### Table of formation energy and band gap for crystals that contain barium

The following table covers 17 crystals that contain barium and gives their formation energy and band gap as calculated with PBE in CP2K 2026.2. The calculations do not produce the mean atomic mass. The formula determines it.

| crystal | structure | formation energy (eV/atom) | mean atomic mass (u) | band gap (eV) |
|---|---|---|---|---|
| Ba2SrZr3O9 | Pmm2 | -3.284 | 52.00 | 3.1 |
| Ba2Hf3PbO9 | P4/mmm | -3.159 | 77.42 | 3.4 |
| BaWO4 | I4_1/a | -2.739 | 64.19 | 4.8 |
| BaTi2SnO6 | Pmm2 | -2.680 | 44.78 | 1.8 |
| Ba6SiGeO10 | I-42m | -2.651 | 60.26 | 3.0 |
| BaSrWMoO6 | P4mm | -2.407 | 60.07 | 0.0 |
| Ba2NbSbO6 | Amm2 | -2.373 | 58.53 | 0.7 |
| BaSr3Sn4O12 | Im-3m | -2.034 | 53.35 | 0.3 |
| Ba2ZnGeO5 | Pmm2 | -1.936 | 54.74 | 0.0 |
| Ba4Sb2O | I4/mmm | -1.517 | 115.55 | 0.6 |
| BaYAu2O5 | P4/mmm | -1.440 | 77.80 | 0.0 |
| BaSeS | Cc | -1.421 | 82.79 | 1.0 |
| BaSiN2 | Cmce | -1.179 | 48.36 | 2.8 |
| BaCa2As2 | Cmc2_1 | -1.132 | 73.47 | 0.7 |
| Ba2Sn | Pnma | -0.610 | 131.12 | 0.0 |
| BaCaAl7Ga | P2 | -0.228 | 43.60 | 0.0 |
| BaCo2CN | Fmmm | -0.104 | 56.24 | 0.0 |

The formation energy ranges from -3.284 eV/atom for Ba2SrZr3O9 up to -0.104 eV/atom for BaCo2CN. The formation energy and the band gap mostly move in opposite directions across the table.

BaSiN2 and BaSrWMoO6 go the other way. BaSiN2 has the higher formation energy, -1.179 eV/atom against -2.407 eV/atom, and still its band gap is larger, 2.8 eV against 0.0 eV. The pair of BaCa2As2 and Ba2ZnGeO5 likewise runs against the trend. Although BaCa2As2 has a higher formation energy (-1.132 eV/atom, against -1.936 eV/atom), its band gap is larger, at 0.7 eV compared with 0.0 eV for Ba2ZnGeO5. Averaged over the 11 crystals that contain oxygen, the formation energy is -2.384 eV/atom. The other crystals average -0.779 eV/atom. PBE usually gives band gaps smaller than the measured values.